For this exercise, 11 films with (100) faces were calculated with PBE in GPAW 26.7.0, and the table gives their surface energy, work function and mean nearest-neighbour distance.

| crystal | crystal structure | film | surface energy (J/m²) | work function (eV) | mean nearest-neighbour distance (Å) |
|---|---|---|---|---|---|
| TiGa3(100) | I4/mmm | 5.7 Å | 1.4 | 4.3 | 2.7167 |
| FeCo(100) | C2/m | 8.5 Å | 2.5 | 4.1 | 2.3992 |
| TaTe4(100) | P4/mcc | 19.9 Å | 0.1 | 4.7 | 2.8920 |
| Pt2SiGe(100) | Pmn2_1 | 5.5 Å | 1.2 | 4.7 | 2.4325 |
| BaZn2Ga2(100) | P4/nmm | 6.8 Å | 0.7 | 3.2 | 2.7831 |
| TaNbN2(100) | Amm2 | 7.4 Å | 3.0 | 4.2 | 2.1445 |
| ZrMoTe8(100) | P422 | 6.6 Å | 0.1 | 4.5 | 2.8003 |
| TaNbSe8(100) | P422 | 6.0 Å | 0.1 | 4.5 | 2.4864 |
| Sn(100) | Imma | 8.6 Å | 0.4 | 4.2 | 3.0535 |
| IrO2(100) | rutile | 4.5 Å | 1.8 | 6.0 | 1.9550 |
| PtGe2(100) | Pnnm | 11.7 Å | 1.4 | 4.7 | 2.4824 |

If we order the crystals by mean nearest-neighbour distance, the surface energy mostly falls along the list. A case that runs against it is BaZn2Ga2(100), whose mean nearest-neighbour distance of 2.7831 Å exceeds the 2.4864 Å of TaNbSe8(100), while its surface energy of 0.7 J/m² is higher than the value for TaNbSe8(100), 0.1 J/m².